## A table of minimum direct gaps for crystals that contain hafnium

Take 8 crystals that contain hafnium. Their minimum direct gaps were worked out with PBE in VASP, and that is what the table shows. The starting point is a set of structures relaxed with PBEsol, a different method from the one behind these results. Unlike the other columns, the mean atomic mass follows from the formula alone.

```
crystal    structure  minimum direct gap (eV)  mean atomic mass (u)
Ba2HfPbO6     P4/mmm                      1.8                    76
ZrHfO4          Cmmm                      3.7                    56
Hf3N2O3         Cmcm                      3.5                    76
ZrHfO4        P4/mmm                      3.5                    56
Hf2SiGeO8       P3m1                      3.9                    49
Zr4HfO10        R-3m                      3.8                    47
HfSnO4         P-4m2                      2.1                    60
ZrHfO4          R-3m                      3.7                    56
```

On the whole, the higher the mean atomic mass, the smaller the minimum direct gap, as a rule rather than without fail. An exception is Hf3N2O3: its mean atomic mass is higher than that of HfSnO4 (76 u against 60 u), yet its minimum direct gap is larger (3.5 eV against 2.1 eV). If you run down the column, Hf2SiGeO8 has the largest minimum direct gap at 3.9 eV, and Ba2HfPbO6 has the smallest at 1.8 eV. If you split the table, the 4 crystals that contain zirconium come to a mean minimum direct gap of 3.7 eV, and the rest to 2.8 eV.